The table below lists the formation energy, linear thermal expansion coefficient at 300 K, Debye temperature and Young's modulus of 9 crystals of space group Pm-3m, all calculated with PET-OMAD-S in UPET.

| crystal | formation energy (eV/atom) | linear thermal expansion at 300 K (×10⁻⁶/K) | elastic Debye temperature (K) | Young's modulus (GPa) |
|---|---|---|---|---|
| Sr3CaTe4 | -1.7090 | 21.0 | 213 | 54 |
| CaPb3Te4 | -0.6865 | 21.1 | 175 | 54 |
| Sn3PbTe4 | -0.3124 | 21.7 | 182 | 55 |
| La4PS3 | -1.9468 | 12.8 | 266 | 83 |
| SrB6 | -0.4455 | 5.5 | 867 | 269 |
| Zr3HfC4 | -0.9514 | 4.6 | 591 | 355 |
| Hf3TiN4 | -1.9267 | 8.9 | 533 | 386 |
| Hf4C3N | -1.3075 | 6.3 | 519 | 417 |
| TiAl3N4 | -1.4000 | 10.9 | 1132 | 521 |

The linear thermal expansion coefficient at 300 K ranges from 4.6 ×10⁻⁶/K for Zr3HfC4 up to 21.7 ×10⁻⁶/K for Sn3PbTe4. Where the linear thermal expansion coefficient at 300 K is larger, the Debye temperature is usually lower. An exception to watch for is TiAl3N4. Its linear thermal expansion coefficient at 300 K of 10.9 ×10⁻⁶/K is above the 4.6 ×10⁻⁶/K of Zr3HfC4, and still its Debye temperature (1132 K) is higher than that of Zr3HfC4 (591 K). For the 3 entries that contain tellurium, the mean linear thermal expansion coefficient at 300 K comes to 21.3 ×10⁻⁶/K. For all other entries it is 8.2 ×10⁻⁶/K.